# Crystals of space group Cm that contain tellurium: computed volume per atom, bulk modulus and Young's modulus

We calculated the volume per atom, bulk modulus and Young's modulus of 11 crystals of space group Cm that contain tellurium. The method was MACE-MPA-0, and the program was MACE 0.3.16. The results are in the table.

| crystal | volume per atom (Å³) | bulk modulus (GPa) | Young's modulus (GPa) |
|---|---|---|---|
| Bi2Sb2Te4SeS | 33.523 | 14.7 | 24.62 |
| Ge3TeSeS | 25.141 | 30.4 | 41.36 |
| Sn4TeSe2S5 | 26.282 | 33.9 | 52.41 |
| Sb4Te5Se | 33.397 | 19.5 | 30.41 |
| Mg4Zn3HgTe6Se2 | 31.292 | 39.5 | 41.19 |
| YScAsTe | 25.056 | 67.3 | 104.61 |
| NiRh2Te4 | 22.092 | 81.2 | 81.29 |
| Zn3Be3TeSe5 | 21.526 | 63.3 | 80.28 |
| Cu2HgSiTe3Se | 27.658 | 46.5 | 50.56 |
| Zn4Cd2TeSe2S3 | 24.745 | 49.7 | 52.20 |
| BiSb3Te4Se2 | 33.474 | 17.9 | 25.31 |

A higher bulk modulus generally went with a higher Young's modulus. This was a tendency, not a strict rule. Cu2HgSiTe3Se went against this. Its bulk modulus was higher than that of Sn4TeSe2S5 (46.5 GPa against 33.9 GPa). Yet its Young's modulus was lower: 50.56 GPa against 52.41 GPa. Among the crystals that contain antimony, 3 in all, the Young's modulus averaged 26.78 GPa. The remaining crystals averaged 62.99 GPa. Of all the crystals, YScAsTe reached the highest Young's modulus: 104.61 GPa. Bi2Sb2Te4SeS had the lowest Young's modulus: 24.62 GPa.